Crystals that contain aluminium and their calculated volume per atom and effective electron mass

For 12 crystals that contain aluminium, the volume per atom and effective electron mass were calculated with r2SCAN, using the unnamed code. The results are given in the table below.

| crystal | volume per atom (Å³) | electron mass (mₑ) |
|---|---|---|
| AlBiO3 (P6_3/mmc) | 12.799 | 0.3 |
| AlGa2In3As3P3 (P31c) | 24.241 | 0.1 |
| AlAgTe2 (I-42d) | 30.727 | 0.1 |
| YAlO3 (I4/mcm) | 10.039 | 0.6 |
| Al2Cu2SO3 (Pm) | 11.230 | 0.5 |
| Zn3AlInO6 (R3m) | 11.434 | 0.3 |
| Al2Se2S (Imm2) | 24.377 | 0.4 |
| LaScAl2O6 (P-3m1) | 11.843 | 2.3 |
| ScAl5N6 (P3m1) | 11.032 | 1.0 |
| AlGa2In2P5 (I-4m2) | 22.386 | 0.2 |
| Mg2AlInP2O10 (P2_1) | 13.206 | 0.6 |
| InAlN2 (R3m) | 12.911 | 0.2 |

In most cases, the crystals with a larger effective electron mass are those with a smaller volume per atom. The tendency does not hold for every pair. For Mg2AlInP2O10, the effective electron mass is larger than for Zn3AlInO6 (0.6 mₑ and 0.3 mₑ), but the volume per atom is larger (13.206 Å³ and 11.434 Å³).